This table gives volume per atom and density for 13 crystals of space group P1. Calculations done in VASP at the PBE level. Mean atomic mass is not a calculated result. It follows from the formula.

| crystal | mean atomic mass (u) | volume per atom (Å³) | density (g/cm³) |
|---|---|---|---|
| SnTe | 123 | 33.24 | 6.15 |
| ScInTeSe | 92 | 29.42 | 5.17 |
| In | 115 | 27.16 | 7.02 |
| In2SbSe3 | 98 | 26.54 | 6.13 |
| Cu2PbS4 | 66 | 22.51 | 4.87 |
| NbAs4 | 79 | 21.65 | 6.02 |
| GaInO | 67 | 20.87 | 5.32 |
| Al2GaP3 | 36 | 20.86 | 2.87 |
| Tm2GeF2 | 90 | 18.35 | 8.12 |
| Be5Te2 | 43 | 17.50 | 4.07 |
| Li3S2 | 17 | 15.62 | 1.81 |
| Al2Cu | 39 | 14.74 | 4.41 |
| ZrZn6In3N5O5 | 49 | 14.02 | 5.79 |

Where the volume per atom is larger, the mean atomic mass is mostly higher as well. Not all pairs follow. For Cu2PbS4, volume per atom is 22.51 Å³ and mean atomic mass is 66 u. For Tm2GeF2, volume per atom is 18.35 Å³ and mean atomic mass is 90 u. So the larger volume per atom comes with the lower mean atomic mass here.